**Sheets that contain bismuth: minimum direct gap, ionisation energy and mean nearest-neighbour distance**

Each row of the table is one of 6 sheets that contain bismuth. The columns give the minimum direct gap, ionisation energy and mean nearest-neighbour distance. All entries were obtained with PBE+D3 in SIESTA.

```
crystal                      form  minimum direct gap (eV)  ionisation energy (eV)  mean nearest-neighbour distance (Å)
BiSbTe3              single layer                    1.077                   5.210                                3.095
LaBiS2O                  2 layers                    0.672                   5.270                                2.544
Bi2S3         parallel, S over Bi                    0.836                   6.285                                2.815
Bi2Sb2Te3Se3             2 layers                    0.447                   5.099                                2.942
CdBiClO2             single layer                    3.151                   6.624                                2.268
Bi2Te2Se             single layer                    1.292                   5.435                                3.085
```

No crystal in the table exceeds the minimum direct gap of CdBiClO2, which is 3.151 eV. None falls below that of Bi2Sb2Te3Se3, which is 0.447 eV. In most pairs of crystals, the one with the higher ionisation energy also has the larger minimum direct gap. LaBiS2O does not fit this pattern when set beside BiSbTe3. Its ionisation energy is higher, 5.270 eV against 5.210 eV. Its minimum direct gap is smaller, 0.672 eV against 1.077 eV.